Computed mean nearest-neighbour distance and density across crystals of space group Im-3m

Using MACE with MACE-MPA-0, the mean nearest-neighbour distance and density were calculated for 9 crystals of space group Im-3m, and the table below gives the values. Derived from the formula alone, the mean atomic mass is not a calculated result.

```
crystal       mean nearest-neighbour distance (Å)  density (g/cm³)  mean atomic mass (u)
Al4Ni3Cu                                    2.514              5.9                    43
TiAl3Ru4                                    2.625              7.9                    67
Zr4Co7Ge6                                   2.531              8.1                    71
Mg4Ag3Au                                    2.876              7.0                    77
Nb7W                                        2.855              9.7                   104
Cs4CdPb3Br12                                3.172              4.4                   111
In7Pd3                                      2.821              8.4                   112
TiW7                                        2.750             17.3                   167
NbAu7                                       2.878             16.6                   184
```

On the whole, a larger mean nearest-neighbour distance goes with a higher mean atomic mass in this table. Mg4Ag3Au and TiW7 run against this tendency: the mean nearest-neighbour distance of Mg4Ag3Au is larger (2.876 Å against 2.750 Å), yet its mean atomic mass is lower (77 u against 167 u).

For Mg4Ag3Au, the mean nearest-neighbour distance is 2.876 Å and the mean atomic mass is 77 u. For NbAu7, the mean nearest-neighbour distance is nearly the same at 2.878 Å, while the mean atomic mass is clearly different at 184 u. With 3.172 Å, Cs4CdPb3Br12 shows the largest mean nearest-neighbour distance of the set, whereas Al4Ni3Cu, at 2.514 Å, shows the smallest mean nearest-neighbour distance.